Calculated maximum atomic spin moment and density of states near the Fermi level of crystals that contain ruthenium

For 7 crystals that contain ruthenium, the maximum atomic spin moment and density of states near the Fermi level given in the table were obtained from LDA calculations performed with the unnamed plane-wave code. The column of mean atomic masses is derived from the formulas and is not a result of the calculations.

| crystal | structure | max. spin moment of an atom (μB) | mean atomic mass (u) | DOS within 0.2 eV of the Fermi level (states/eV per atom) |
|---|---|---|---|---|
| Sr2ZrRuO6 | P4/mmm | 0.00 | 46.4 | 0.430 |
| TaRuO4 | Cmmm | 0.00 | 57.7 | 0.630 |
| Sr2HfRuO6 | P4/mmm | 0.00 | 55.1 | 0.427 |
| Mn2CoRu | Pmmm | 1.70 | 67.5 | 1.714 |
| La2MnRuO6 | Fm-3m | 2.21 | 53.0 | 0.292 |
| Fe3NiPtRu | P3m1 | 2.36 | 87.1 | 1.261 |
| MnRuGe | P6_3/mmc | 2.45 | 76.2 | 0.567 |

Across the table, the maximum atomic spin moment generally follows the mean atomic mass: where the mean atomic mass is higher, the maximum atomic spin moment is usually larger too. This trend does not hold for every pair, however. Of TaRuO4 and La2MnRuO6, TaRuO4 has the higher mean atomic mass (57.7 u against 53.0 u), yet its maximum atomic spin moment (0.00 μB) is smaller than that of La2MnRuO6 (2.21 μB).